## Computed values of mean nearest-neighbour distance, entropy at 298 K and Grüneisen parameter for crystals that contain calcium

For 12 crystals that contain calcium, the mean nearest-neighbour distance, entropy at 298 K and Grüneisen parameter were calculated with PET-OMAD-S in UPET, and the results are collected in the following table.

```
crystal     structure  mean nearest-neighbour distance (Å)  entropy at 298 K (J/(K·mol of atoms))  Grüneisen parameter at 300 K
Ca2CdPd2         Immm                                2.809                                   40.4                           1.4
Sr5CaBi2N2     I4/mmm                                2.746                                   39.6                           1.1
Ca2Sb          I4/mmm                                3.171                                   39.2                           1.3
CaMg2Sb2        P-3m1                                2.914                                   36.3                           1.4
Sr3CaO4         Pm-3m                                2.523                                   27.7                           2.3
CaCu2Si2         Fmmm                                2.508                                   27.5                           1.6
Sr3CaF8         Pm-3m                                2.417                                   26.6                           1.8
SrCa3O4         Pm-3m                                2.435                                   23.4                           1.7
CaMg3O4         Pm-3m                                2.199                                   17.5                           1.9
Ca2MgC3N6        C2/m                                1.514                                   16.9                           1.1
CaMgGe2O6         R-3                                1.940                                   16.1                           0.8
CaSnB2O6          R-3                                1.547                                   15.5                           0.9
```

As a rule, though not without exceptions, the crystals with the larger mean nearest-neighbour distances are also those with the higher entropies at 298 K. The tendency does not hold for Ca2Sb and Ca2CdPd2. Here Ca2Sb has the larger mean nearest-neighbour distance (3.171 Å, against 2.809 Å for Ca2CdPd2), but its entropy at 298 K, 39.2 J/(K·mol of atoms), is lower than the 40.4 J/(K·mol of atoms) found for Ca2CdPd2. The mean nearest-neighbour distance ranges from 1.514 Å for Ca2MgC3N6 to 3.171 Å for Ca2Sb.

The calculations do not establish that every one of these crystals can be made, and a number of them exist only on paper.